### Films with (11-20) faces: electron affinity and ionisation energy

Below are the electron affinity and ionisation energy of 11 films with (11-20) faces. None of these numbers are measured. They come from BLYP calculations done in SIESTA 5.4.2. For the structures themselves, a relaxation with PBEsol was done first, and these calculations start from it.

| crystal | crystal structure | film | electron affinity (eV) | ionisation energy (eV) |
|---|---|---|---|---|
| Y3Al3Se2O7(11-20) | – | 8 Å, Se at the surface | 4.068 | 6.714 |
| RhF3(11-20) | R-3c | 7.3 Å | 6.569 | 6.628 |
| Li2NbBiO6(11-20) | R-3 | 5.2 Å | 5.316 | 6.466 |
| ScInO3(11-20) | R3c | 8.1 Å | 4.095 | 6.219 |
| MgCdSeS(11-20) | P3m1 | 8.3 Å | 3.493 | 6.044 |
| ZnTe(11-20) | wurtzite | 4.3 Å | 2.066 | 5.225 |
| GaAlAs2(11-20) | R3m | 8.0 Å | 3.626 | 4.868 |
| LuYO3(11-20) | P3m1 | 3.6 Å | 1.213 | 4.274 |
| Al4C3(11-20) | R-3m | 5.0 Å | 3.869 | 4.184 |
| Ti2NiPtGe2(11-20) | R3m | 8.1 Å | 3.441 | 3.513 |
| ScAlN2(11-20) | R-3m | 7.6 Å | 2.499 | 3.229 |

Crystals with a higher ionisation energy tend to have a larger electron affinity as well, though this is a tendency rather than a strict rule. ZnTe(11-20) goes against this. Its ionisation energy is higher than that of Al4C3(11-20) (5.225 eV against 4.184 eV), yet its electron affinity is smaller (2.066 eV against 3.869 eV). Another exception shows up when Y3Al3Se2O7(11-20) is compared with Li2NbBiO6(11-20). The ionisation energy of Y3Al3Se2O7(11-20) is higher, 6.714 eV against 6.466 eV, yet its electron affinity is smaller: 4.068 eV for Y3Al3Se2O7(11-20) and 5.316 eV for Li2NbBiO6(11-20). The ionisation energy is highest for Y3Al3Se2O7(11-20), with 6.714 eV, and lowest for ScAlN2(11-20), with 3.229 eV. If you take only the 4 crystals that contain oxygen, their mean ionisation energy is 5.918 eV. For the others it is 4.813 eV.